## Calculated lattice parameter c and effective electron mass of crystals of space group Cmc2_1 that contain nitrogen

We calculated the lattice parameter c and effective electron mass of 6 crystals of space group Cmc2_1 that contain nitrogen with LDA, using SIESTA 5.4.2. The values are collected below.

| crystal | c (Å) | electron mass (mₑ) |
|---|---|---|
| In3BN4 | 5.0800 | 0.10 |
| Ti2N2O | 5.3991 | 0.93 |
| Sc3BN4 | 4.4280 | 0.70 |
| LiGe2N3 | 5.0402 | 0.32 |
| LiSi2N3 | 4.7496 | 0.71 |
| Al3BN4 | 4.6982 | 0.56 |

At the two ends of the lattice parameter c range are Ti2N2O, with 5.3991 Å, and Sc3BN4, with 4.4280 Å. No clear trend connects the effective electron mass with the lattice parameter c here. The mean lattice parameter c is 4.7354 Å for the 3 crystals that contain boron and 5.0630 Å for all others.